## Crystals of space group P4/nmm: volume per atom, minimum direct gap and effective hole mass

The table lists the volume per atom, minimum direct gap and effective hole mass of 20 crystals of space group P4/nmm. The values were calculated with r2SCAN in VASP.

```
crystal,volume per atom (Å³),minimum direct gap (eV),hole mass (mₑ)
Ge2SeS,22.45,0.728,0.104
Pb2SeS,28.12,0.644,0.148
NaCdSb,27.50,0.440,0.175
NaMnBi,26.19,0.891,0.254
HfPbN2,16.06,0.997,0.281
NaMgBi,28.63,0.781,0.333
LaZnPO,18.11,0.925,0.439
BaMnSbF,24.65,1.140,0.466
ZrSO,13.78,1.189,0.498
RbCdP,27.70,1.003,0.527
LaCuSeO,18.11,1.873,0.676
MgCdO2,11.49,2.038,0.747
CsSnP,41.76,1.235,1.111
RbLiS,23.48,3.534,1.150
Na2InH4IO4,14.30,3.707,1.321
WMoO6,14.08,0.470,1.564
SrClF,19.82,6.509,1.627
KLaGeO4,13.65,2.516,1.787
RbKS,33.61,2.695,1.928
CaClF,17.16,6.305,7.045
```

Among these crystals, the minimum direct gap is largest for SrClF and smallest for NaCdSb. The values are 6.509 eV and 0.440 eV. Most crystals with a larger effective hole mass also show a larger minimum direct gap.

WMoO6 and BaMnSbF are an exception. WMoO6 has the larger effective hole mass (1.564 mₑ against 0.466 mₑ). Yet its minimum direct gap is smaller, at 0.470 eV against 1.140 eV. The 3 crystals that contain fluorine have a mean minimum direct gap of 4.651 eV. The others have a mean of 1.510 eV.